I ran rev-vdW-DF2 calculations in CP2K for 7 point defects in crystals that contain antimony, and the table gives the resulting maximum shift of a host atom and outward shift of the neighbours.

| crystal | crystal structure | defect | max. shift of a host atom (Å) | mean outward shift of neighbours (Å) |
|---|---|---|---|---|
| Ge2Sb2Te5 | P-3m1 | Ge-on-Sb antisite, cell of 36 atoms | 0.3 | -0.05 |
| SnSb2Te4 | R-3m | Te-on-Sn antisite, cell of 28 atoms | 0.1 | 0.04 |
| PtGeSb2Te5 | P3m1 | Ge vacancy, cell of 35 atoms | 0.4 | -0.03 |
| GeSb2Se4 | R3m | Sb-on-Ge antisite, cell of 28 atoms | 0.1 | 0.06 |
| LiSbTe2 | P-3m1 | Sb-on-Te antisite, cell of 36 atoms | 0.1 | -0.05 |
| Ge2Sb2Se5 | – | Se vacancy (next to 3 Ge and 3 Sb), sheet, cell of 35 atoms | 0.3 | -0.07 |
| K2Sb4S7 | C2/c | Sb-on-K antisite, cell of 26 atoms | 0.5 | -0.10 |

As a rule, though not without exceptions, a larger outward shift of the neighbours goes together with a smaller maximum shift of a host atom in this table. Compare the Ge vacancy in PtGeSb2Te5 with the Ge-on-Sb antisite in Ge2Sb2Te5. The outward shift of the neighbours is -0.03 Å for the Ge vacancy in PtGeSb2Te5 and -0.05 Å for the Ge-on-Sb antisite in Ge2Sb2Te5, so it is larger for the Ge vacancy in PtGeSb2Te5, yet the maximum shift of a host atom of the Ge vacancy in PtGeSb2Te5, 0.4 Å, is larger than the 0.3 Å of the Ge-on-Sb antisite in Ge2Sb2Te5.